The following table covers 11 crystals of space group Amm2. The shear modulus, transverse speed of sound and bulk modulus given there were calculated in SevenNet with SevenNet-0.

```
crystal	shear modulus (GPa)	transverse speed of sound (km/s)	bulk modulus (GPa)
K2CuAuO4	16	1.915	38.9
Ca8Bi3SbO2	21	2.074	42.1
BaSrPb2HF7	21	1.891	53.5
La2SiGe	21	1.884	60.6
Li8GePbO8	35	2.970	67.0
YZrPt2	22	1.381	120.0
SrHf2PbO6	75	2.926	130.7
MgZnSn4O10	48	2.956	133.0
Ta2NbP3	80	2.905	176.4
W2Si3Ge	57	2.362	191.9
MnFe2Ni3B6	61	2.964	218.5
```

In the table, Ta2NbP3 has the highest shear modulus and K2CuAuO4 the lowest shear modulus, with values of 80 GPa and 16 GPa respectively. There is a general tendency for the bulk modulus to be higher where the shear modulus is higher. For SrHf2PbO6 and W2Si3Ge the tendency is reversed. The shear modulus is 75 GPa for SrHf2PbO6 and 57 GPa for W2Si3Ge, while the bulk modulus is 130.7 GPa and 191.9 GPa, so that the bulk modulus of SrHf2PbO6 is lower despite its higher shear modulus.